Results for crystals of two elements: formation energy and volume per atom

Listed below are 12 crystals of two elements with their formation energy and volume per atom. All values were computed with PBEsol using GPAW.

| crystal | structure | formation energy (eV/atom) | volume per atom (Å³) |
|---|---|---|---|
| NbW | Cmmm | -0.06 | 16.4 |
| Al3Sn | Cmmm | 0.14 | 19.2 |
| Cu3Mo | P-6m2 | 0.20 | 12.6 |
| YFe2 | P6_3/mmc | -0.07 | 15.2 |
| ZnCd | WC type | 0.10 | 17.5 |
| CdP2 | I4_122 | -0.11 | 21.6 |
| Cr2S3 | R-3 | -0.77 | 15.7 |
| Fe2S3 | R-3c | -0.58 | 13.3 |
| Pt3Ge2 | Cmcm | -0.46 | 16.0 |
| Al5Mo | R-3c | -0.23 | 15.2 |
| RhAs2 | P2_1/c | -0.52 | 17.3 |
| Li2Si | R-3m | -0.21 | 16.6 |

The data give no clear trend of volume per atom with formation energy. Of all entries, CdP2 has the largest volume per atom, at 21.6 Å³. Cu3Mo has the smallest, at 12.6 Å³.